Using Quantum ESPRESSO at the PBEsol level, we have calculated the density, longitudinal speed of sound and elastic constant C11 of 8 crystals of space group Pm-3n, and the table below sets them side by side.

\begin{tabular}{lrrr}
\hline
crystal & density (g/cm³) & longitudinal speed of sound (km/s) & C11 (GPa) \\
\hline
Ti3Cu & 5.761 & 6.09 & 239 \\
Ti3Pt & 9.108 & 5.31 & 277 \\
V3Sb & 7.893 & 6.26 & 342 \\
TiMo3 & 9.003 & 6.01 & 426 \\
V3Rh & 8.090 & 6.94 & 439 \\
V3Co & 7.288 & 7.34 & 444 \\
AlMo3 & 8.798 & 6.87 & 461 \\
V3Ir & 10.841 & 6.33 & 484 \\
\hline
\end{tabular}

The elastic constant C11 ranges from 239 GPa for Ti3Cu up to 484 GPa for V3Ir. We can see a general tendency here: where the elastic constant C11 is higher, the longitudinal speed of sound is mostly higher as well. The tendency does not hold for V3Ir and V3Rh. With a higher elastic constant C11 (484 GPa against 439 GPa), V3Ir still has a lower longitudinal speed of sound (6.33 km/s against 6.94 km/s). The 3 crystals that contain titanium have a mean elastic constant C11 of 314 GPa, while the remaining ones average 434 GPa. Along V3Co 444 GPa, V3Rh 439 GPa, V3Ir 484 GPa, where only one element changes and it descends its group, the elastic constant C11 shows no consistent rise or fall.